The density, shear modulus, bulk modulus and formation energy of 11 crystals of space group I4_1/amd were calculated with SevenNet-l3i5, using SevenNet 0.13.0, and are collected in the table.

```
crystal,density (g/cm³),shear modulus (GPa),bulk modulus (GPa),formation energy (eV/atom)
YPO4,4.13,57,134,-3.0254
ZnCuO2,6.80,40,172,-0.8395
BSbO4,5.86,116,182,-1.6392
V2N,6.11,105,268,-0.9203
HfGeO4,7.38,88,203,-2.5970
SiO2,3.77,135,225,-2.5246
LiInS2,3.99,30,48,-0.8558
CeSnO4,5.77,31,131,-2.3409
CeNO4,5.04,28,102,-1.3655
Cu2SiO4,4.69,41,84,-1.3989
YInN2,6.87,80,144,-0.7252
```

There is a general tendency for the shear modulus to increase with the bulk modulus. Compare ZnCuO2 with YPO4: the bulk modulus is 172 GPa and 134 GPa respectively, so ZnCuO2 has the higher bulk modulus, yet its shear modulus is lower (40 GPa against 57 GPa). The shear modulus ranges from 28 GPa for CeNO4 to 135 GPa for SiO2.